This table gives the minimum direct gaps of 13 crystals that contain iodine, as obtained from r2SCAN+rVV10 calculations carried out in VASP. All structures were taken from an earlier relaxation with PBE. The mean atomic mass is given for reference. It depends only on the formula and was not computed.

```
crystal           structure  mean atomic mass (u)  minimum direct gap (eV)
NaCaLaI6               P312                 107.0                     3.33
K3LuI6                Fm-3m                 105.4                     3.70
NaLaBiI              P4/mmm                 124.4                     0.21
Cs2InAuI6            Pmn2_1                 133.9                     0.52
CsMgI3             P6_3/mmc                 107.6                     3.80
KNa2SbI6               P4/m                  96.8                     0.57
CsRbLi4I6              C2/m                  84.0                     4.16
SrIF                 P4/nmm                  77.8                     4.94
CsPbI3     cubic perovskite                 144.2                     1.77
NaLuBiI              P4/mmm                 133.5                     0.20
K3ScI6                Fm-3m                  92.4                     2.72
LiPbIO                 C2/m                  89.3                     2.85
CsMnI3             P6_3/mmc                 113.7                     2.83
```

At the two ends of the range in minimum direct gap are SrIF, with 4.94 eV, and NaLuBiI, with 0.20 eV. Looking down the table, one sees that the minimum direct gap mostly runs opposite to the mean atomic mass: crystals with a higher mean atomic mass usually have a smaller minimum direct gap. CsMgI3 is an exception to this trend: its mean atomic mass is higher than that of K3ScI6 (107.6 u against 92.4 u), yet its minimum direct gap is larger (3.80 eV against 2.72 eV). The comparison of CsPbI3 with NaLaBiI gives a further counterexample. The mean atomic mass is higher for CsPbI3 (144.2 u) than for NaLaBiI (124.4 u), while the minimum direct gap is larger for CsPbI3 (1.77 eV) than for NaLaBiI (0.21 eV). The 4 crystals that contain sodium have a mean minimum direct gap of 1.08 eV, compared with 3.03 eV for the remaining crystals.